I calculated the net spin moment per atom and work function of 9 films with (110) faces that contain iron with PBE, using SIESTA, and put the results in the table below.

| crystal | crystal structure | film | net moment per atom (μB) | work function (eV) |
|---|---|---|---|---|
| Ti2V3Fe5(110) | – | 10 Å, Ti at the surface | 0.14 | 3.822 |
| AlFe(110) | CsCl type | 4.0 Å | 1.14 | 4.172 |
| Mn2Fe3Ni5(110) | – | 9 Å, Mn at the surface | 1.95 | 3.915 |
| FeCo(110) | CsCl type | 10.0 Å | 2.27 | 4.578 |
| Fe(110) | bcc | 8.0 Å | 2.55 | 4.554 |
| Fe3C2(110) | I4/mmm | 4.0 Å | 0.90 | 4.697 |
| Zr2Fe3Rh5(110) | – | 11 Å, Zr at the surface | 1.20 | 3.485 |
| In2Fe3Rh5(110) | – | 11 Å, In at the surface | 1.32 | 4.071 |
| Fe3Ni5Cu2(110) | – | 9 Å, Cu at the surface | 1.17 | 4.354 |

Of all the entries, Fe3C2(110) comes out with the largest work function (4.697 eV), while the smallest work function belongs to Zr2Fe3Rh5(110) (3.485 eV). I can't see any clear relation between the work function and the net spin moment per atom in this table.